## Mean nearest-neighbour distance and surface energy of films with (11-20) faces: calculated values

Calculations with PET-OMAD-S+D3(BJ) in UPET gave the mean nearest-neighbour distance and surface energy for 9 films with (11-20) faces, which are tabulated below.

```
crystal	crystal structure	film	mean nearest-neighbour distance (Å)	surface energy (J/m²)
ZnS(11-20)	wurtzite	7.6 Å	2.25	0.7
Al2SbP(11-20)	R3m	14.4 Å	2.41	0.9
GaP(11-20)	wurtzite	7.7 Å	2.31	1.1
AlGaInP3(11-20)	P3m1	6.0 Å	2.36	1.1
LaYO3(11-20)	P3m1	7.6 Å	2.21	1.4
AlB2P3(11-20)	P3m1	5.1 Å	1.98	1.6
Al2CS(11-20)	R3m	10.4 Å	2.00	1.6
GaInN2(11-20)	P3m1	10.2 Å	1.95	1.7
InN(11-20)	wurtzite	5.4 Å	2.08	1.8
```

Across the table, the surface energy mostly decreased where the mean nearest-neighbour distance increased. The comparison of AlGaInP3(11-20) with ZnS(11-20) ran counter to this: a mean nearest-neighbour distance of 2.36 Å against 2.25 Å came with a surface energy of 1.1 J/m² against 0.7 J/m², so the surface energy of AlGaInP3(11-20) was higher.